## Single layers, calculated effective electron mass and effective hole mass

The table lists effective electron mass and effective hole mass for 11 single layers, calculated with GLLB-SC in GPAW. The structures used here were relaxed with PBE in advance.

```
crystal        electron mass (mₑ)  hole mass (mₑ)
GeBi2Te4                      0.1            0.66
In2NCl                        0.2            0.25
ScBiSb2Te4Se2                 0.2            0.82
GaInSe2                       0.2            3.13
In6Se5S                       0.2            4.28
InGeBiTe4                     0.3            0.40
GaSe                          0.3            0.48
GaTe                          0.3            0.37
SnSeS                         0.4            0.40
GaS                           0.4            1.02
Al2NCl                        0.8            1.40
```

The largest effective hole mass belongs to In6Se5S (4.28 mₑ), the smallest to In2NCl (0.25 mₑ). In this table, effective hole mass and effective electron mass show no clear relation. The 4 entries that contain indium average 2.02 mₑ in effective hole mass, against 0.74 mₑ for all other entries.